**Volume per atom and shear modulus of crystals of space group P-4m2**

Below are calculated values of volume per atom and shear modulus for 16 crystals of space group P-4m2. The calculations used PBE in Quantum ESPRESSO 7.5. Unlike the other columns, the mean atomic mass follows directly from the formula.

| crystal | volume per atom (Å³) | mean atomic mass (u) | shear modulus (GPa) |
|---|---|---|---|
| HgCdSe2 | 30.31 | 118 | 14 |
| Cd2TeSe | 33.04 | 108 | 14 |
| InAlSb2 | 33.03 | 96 | 24 |
| LiInTe2 | 33.74 | 94 | 11 |
| K3NaTe2 | 42.85 | 66 | 6 |
| Al2SbAs | 26.71 | 63 | 34 |
| GaInP2 | 23.61 | 62 | 39 |
| SiGe3 | 22.84 | 61 | 51 |
| Ga2AsP | 22.28 | 61 | 46 |
| KNa3Te2 | 36.27 | 61 | 8 |
| GaInN2 | 13.83 | 53 | 72 |
| ZnCdO2 | 14.48 | 52 | 26 |
| Al2SbP | 25.14 | 52 | 36 |
| InBP2 | 18.10 | 47 | 55 |
| Al2GaInP4 | 22.11 | 45 | 43 |
| Al2PN | 15.08 | 25 | 63 |

The volume per atom tends to fall as the shear modulus rises. Some crystals do not follow this. Compare SiGe3 with ZnCdO2. The shear modulus of SiGe3 is higher, at 51 GPa versus 26 GPa. Its volume per atom, at 22.84 Å³ versus 14.48 Å³, is larger all the same.